Calculated outward shift of the neighbours, maximum gap near the Fermi level, maximum shift of a host atom and defect formation energy of sulfur vacancies in crystals that contain sulfur

Below are 12 sulfur vacancies in crystals that contain sulfur with their outward shift of the neighbours, maximum gap near the Fermi level, maximum shift of a host atom and defect formation energy, as calculated in the unnamed code with PBE+D3(BJ).

| crystal | crystal structure | defect | mean outward shift of neighbours (Å) | max. gap near the Fermi level (eV) | max. shift of a host atom (Å) | defect formation energy (eV) |
|---|---|---|---|---|---|---|
| GaTlSeS | P3m1 | S vacancy (next to 3 Tl), cell of 31 atoms | -0.15 | 0.27 | 1.02 | 1.229 |
| HfSnSe2S2 | P3m1 | S vacancy (next to 3 Sn), cell of 23 atoms | 0.02 | 0.40 | 0.67 | 1.760 |
| Sn2SeS3 | P-3m1 | S vacancy, cell of 35 atoms | 0.06 | 0.46 | 0.57 | 1.929 |
| In2SeS | Cm | S vacancy (site 1 of 4), cell of 31 atoms | -0.28 | 0.32 | 0.46 | 2.480 |
| HfSeS | P3m1 | S vacancy, +1.5% biaxial strain in the (0001) plane, cell of 26 atoms | 0.34 | 1.00 | 0.34 | 4.113 |
| Ga8Se5S3 | P3m1 | S vacancy (site 1 of 3), cell of 47 atoms | -0.28 | 0.46 | 0.28 | 3.325 |
| Ga3InS4 | P3m1 | S vacancy (site 4 of 4), cell of 31 atoms | -0.23 | 0.82 | 0.24 | 1.904 |
| Ga3InSe2S2 | P3m1 | S vacancy (next to 3 Ga), cell of 31 atoms | -0.13 | 0.49 | 0.13 | 3.374 |
| Mo4Se5S3 | Cm | S vacancy (site 3 of 3), cell of 23 atoms | -0.03 | 0.29 | 0.08 | 3.505 |
| W2SeS3 | P3m1 | S vacancy (site 1 of 3), cell of 23 atoms | -0.05 | 0.58 | 0.06 | 3.559 |
| W3MoS8 | Imm2 | S vacancy (site 1 of 4), cell of 23 atoms | -0.04 | 0.43 | 0.05 | 3.482 |
| WMoS4 | P-6m2 | S vacancy (next to 3 W), +2.25% biaxial strain in the (0001) plane, cell of 23 atoms | -0.04 | 0.25 | 0.04 | 3.776 |

We see no clear connection between the defect formation energy and the maximum gap near the Fermi level here. With a defect formation energy of 1.929 eV for the S vacancy in Sn2SeS3 and 1.904 eV for the S vacancy in Ga3InS4, the two are almost equal there, yet the maximum gap near the Fermi level is 0.46 eV against 0.82 eV.